# Formation energy, mean nearest-neighbour distance and lattice parameter c computed for a set of crystals of space group Cmm2

The table below lists the formation energy, mean nearest-neighbour distance and lattice parameter c of 6 crystals of space group Cmm2, all calculated with PBEsol in ABINIT 10.8.3.

| crystal | formation energy (eV/atom) | mean nearest-neighbour distance (Å) | c (Å) |
|---|---|---|---|
| TaNbMo2 | -0.068 | 2.70 | 8.99 |
| TaWMo2 | -0.068 | 2.71 | 8.93 |
| TiTaMo2 | -0.038 | 2.68 | 8.87 |
| Cs3Rb3I2BrCl3 | -1.837 | 3.52 | 8.40 |
| Cs3Rb3IBr2Cl3 | -1.873 | 3.48 | 8.31 |
| Si2GeSnO8 | -2.175 | 1.82 | 5.77 |

No crystal in the table has a formation energy above that of TiTaMo2 (-0.038 eV/atom) or below that of Si2GeSnO8 (-2.175 eV/atom). Crystals with a larger lattice parameter c tend to have a higher formation energy as well, though this is a tendency and not a strict rule. For TaNbMo2 and TiTaMo2 the rule breaks down. The lattice parameter c is 8.99 Å for TaNbMo2 and 8.87 Å for TiTaMo2, while the formation energy is -0.068 eV/atom for TaNbMo2 and -0.038 eV/atom for TiTaMo2, so the formation energy of TaNbMo2 is lower. The mean formation energy is -0.058 eV/atom among the 3 crystals that contain molybdenum and -1.962 eV/atom among the rest.